## Calculated band gap and mean nearest-neighbour distance of crystals that contain oxygen

We ran LDA+U calculations in SIESTA on 13 crystals that contain oxygen and collected their band gap and mean nearest-neighbour distance in the table below.

```
crystal     structure  band gap (eV)  mean nearest-neighbour distance (Å)
MgTiO3            R-3            3.8                                1.924
ZrHfTi2O8          Pm            3.7                                1.888
Li8ZrSnO8        Amm2            3.2                                1.927
Zr2HfTiO8        C222            3.2                                2.001
Sr2TiSnO6      P4/mmm            2.8                                2.121
SrHfTiPbO6        I-4            2.8                                2.094
BaSrHfTiO6        I-4            2.8                                2.119
HfTiGe2O6        Amm2            2.5                                1.914
TiPbBi2O6          R3            1.8                                2.092
Sr2TiPbO6        I4/m            1.7                                2.088
HfGeO4           Cmmm            1.4                                1.935
TiSiO4           Pmmm            1.4                                1.830
MoO3             Ama2            1.3                                1.759
```

The largest mean nearest-neighbour distance belongs to Sr2TiSnO6, with 2.121 Å, and the smallest mean nearest-neighbour distance to MoO3, with 1.759 Å. As far as this table goes, the mean nearest-neighbour distance and the band gap are not related in any obvious way.